## Calculated band gap, effective electron mass and effective hole mass across sheets that contain gallium

Listed below are 6 sheets that contain gallium, each with its band gap, effective electron mass and effective hole mass as calculated with PBE+D3(BJ) in CP2K.

| crystal | form | band gap (eV) | electron mass (mₑ) | hole mass (mₑ) |
|---|---|---|---|---|
| GaSe | 4 layers | 1.1 | 0.13 | 1.750 |
| GaIn3Se4 | 2 layers | 1.0 | 0.15 | 2.072 |
| GaIn3Te2Se2 | 2 layers | 0.7 | 0.16 | 1.637 |
| GaInTeSe | 2 layers | 0.9 | 0.16 | 1.679 |
| AlGaIn2Te2Se2 | 2 layers | 0.8 | 0.18 | 1.645 |
| Ga2TeSe | 2 layers | 1.2 | 0.25 | 0.711 |

Within this set, knowing the effective hole mass gives no clear indication of the band gap. Between GaIn3Te2Se2 and Ga2TeSe lies the full spread in band gap, from 0.7 eV to 1.2 eV.